The table below lists the band gap and lattice parameter a of 14 crystals of space group I4/mcm that contain tellurium, all calculated with PBEsol in VASP.

| crystal | band gap (eV) | a (Å) |
|---|---|---|
| NaInTe2 | 0.53 | 8.22 |
| GaInTe2 | 0.00 | 8.26 |
| LiInTe2 | 0.35 | 7.99 |
| Tl5Te3 | 0.00 | 8.79 |
| NaAlTe2 | 1.23 | 8.12 |
| ZnCdTe2 | 0.00 | 7.36 |
| AlInTe2 | 0.00 | 8.32 |
| ZnSnTe2 | 0.00 | 7.57 |
| NaScTe2 | 0.66 | 8.05 |
| RbInTe2 | 1.02 | 8.77 |
| TlBiTe2 | 0.00 | 8.32 |
| ZnGeTe2 | 0.00 | 7.67 |
| KInTe2 | 0.91 | 8.56 |
| BaTe2 | 0.27 | 7.07 |

No clear relation between the band gap and the lattice parameter a is apparent in this table.